The table lists the maximum atomic spin moment and gap between filled and empty levels of 7 germanium vacancies. All values were calculated with LAK in VASP. For the structures, an earlier relaxation with PBEsol was used.

```
crystal     crystal structure                                                                  defect  max. spin moment of an atom (μB)  gap between filled and empty levels (eV)
MgZnGeO4                 Imma                                            Ge vacancy, cell of 27 atoms                             0.417                                      0.00
Si2GeN4                    Cc                                            Ge vacancy, cell of 27 atoms                             0.564                                      0.63
GeSnO4                   Cmmm                                            Ge vacancy, cell of 23 atoms                             0.525                                      0.00
SiGeN2O                    Cm  Ge vacancy, −2.25% biaxial strain in the (100) plane, cell of 29 atoms                             0.649                                      1.10
Ge2SiN4                  Imma                              Ge vacancy (4-fold site), cell of 27 atoms                             0.090                                      0.00
Si3Ge                  Pmn2_1   Ge vacancy, +1.5% biaxial strain in the (001) plane, cell of 31 atoms                             0.173                                      0.00
Si2Ge3SnN8                 Pm                              Ge vacancy (site 2 of 3), cell of 27 atoms                             0.714                                      0.32
```

A tendency is seen between maximum atomic spin moment and gap between filled and empty levels. Where the maximum atomic spin moment is larger, the gap between filled and empty levels is mostly larger too. The Ge vacancy in Si2Ge3SnN8 is an exception. Its maximum atomic spin moment is larger than that of the Ge vacancy in Si2GeN4 (0.714 μB against 0.564 μB). Yet its gap between filled and empty levels, 0.32 eV, is smaller than that of the Ge vacancy in Si2GeN4, 0.63 eV. At the top of the range in maximum atomic spin moment stands the Ge vacancy in Si2Ge3SnN8, with 0.714 μB. At the bottom stands the Ge vacancy in Ge2SiN4, with 0.090 μB.